We calculated the mean nearest-neighbour distance and maximum atomic spin moment of 17 crystals that contain oxygen with HSE06, using the unnamed code, and collected the results in the table.

```
crystal                    mean nearest-neighbour distance (Å)  max. spin moment of an atom (μB)
BaNi3O4 (Cmmm)                                            1.98                              1.64
SrFeO3 (cubic perovskite)                                 2.08                              3.64
CrWAsO (P4/nmm)                                           2.28                              2.94
Ba2RuBO6 (Fm-3m)                                          2.02                              1.70
V2CuO6 (P-1)                                              1.72                              0.77
Mg2ZnNiO4 (Pm)                                            1.97                              1.72
MoO2 (P4_2/mnm)                                           1.98                              1.35
Gd4BiSbO4 (P4/mmm)                                        2.51                              6.93
CrWSbO (P4/nmm)                                           2.36                              3.00
Gd2BiO2 (I4/mmm)                                          2.52                              6.93
Ba2Fe2Se2Br2O (I4/mmm)                                    2.77                              3.63
CrWPO (P4/nmm)                                            2.21                              2.87
VPbO2 (R-3m)                                              2.15                              1.70
Sr2MnO3 (Immm)                                            2.14                              3.31
HfVSn2O8 (Immm)                                           1.99                              0.88
Gd2SbO2 (I4/mmm)                                          2.51                              6.93
SrCuO2 (Cmcm)                                             2.08                              0.72
```

A series in which one element moves down its group shows the maximum atomic spin moment increasing at every step: CrWPO 2.87 μB, CrWAsO 2.94 μB, CrWSbO 3.00 μB. Where the mean nearest-neighbour distance is larger, the maximum atomic spin moment is usually larger too.

Mg2ZnNiO4 and SrCuO2 break the rule: SrCuO2 has a larger mean nearest-neighbour distance (2.08 Å against 1.97 Å) and still a smaller maximum atomic spin moment (0.72 μB against 1.72 μB). CrWAsO and SrFeO3 also break the trend. Of the two, CrWAsO has the larger mean nearest-neighbour distance, 2.28 Å compared with 2.08 Å, yet its maximum atomic spin moment, 2.94 μB, is smaller than that of SrFeO3, 3.64 μB.